Computed values for crystals of space group Imm2: volume per atom, shear modulus and Debye temperature

The table below lists the calculated volume per atom, shear modulus and Debye temperature of 13 crystals of space group Imm2, obtained with PBEsol in VASP.

| crystal | volume per atom (Å³) | shear modulus (GPa) | elastic Debye temperature (K) |
|---|---|---|---|
| In2Te3 | 35.06 | 13.3 | 153 |
| CdHg4Te5 | 34.54 | 14.1 | 141 |
| In3Sb2As | 32.41 | 22.3 | 207 |
| Hg3SeS2 | 26.64 | 15.2 | 158 |
| Si7GeSn2 | 22.81 | 45.9 | 411 |
| Na5LiS3 | 21.74 | 14.8 | 336 |
| Si9Pb | 21.52 | 49.2 | 442 |
| AlGa4AsP4 | 20.64 | 49.6 | 421 |
| AlB2As3 | 16.41 | 76.8 | 529 |
| B3SbAsP | 14.22 | 116.0 | 647 |
| Sc3AlN4 | 12.39 | 74.0 | 648 |
| TaNbC2 | 11.34 | 127.6 | 507 |
| GaB2N3 | 7.41 | 228.7 | 1142 |

At one end of the range sits In2Te3, with a volume per atom of 35.06 Å³. At the other end is GaB2N3, with 7.41 Å³. There is a general trend for the shear modulus to be lower where the volume per atom is larger. In3Sb2As does not fit this tendency: its volume per atom is larger than that of Na5LiS3 (32.41 Å³ against 21.74 Å³), yet its shear modulus is higher (22.3 GPa against 14.8 GPa).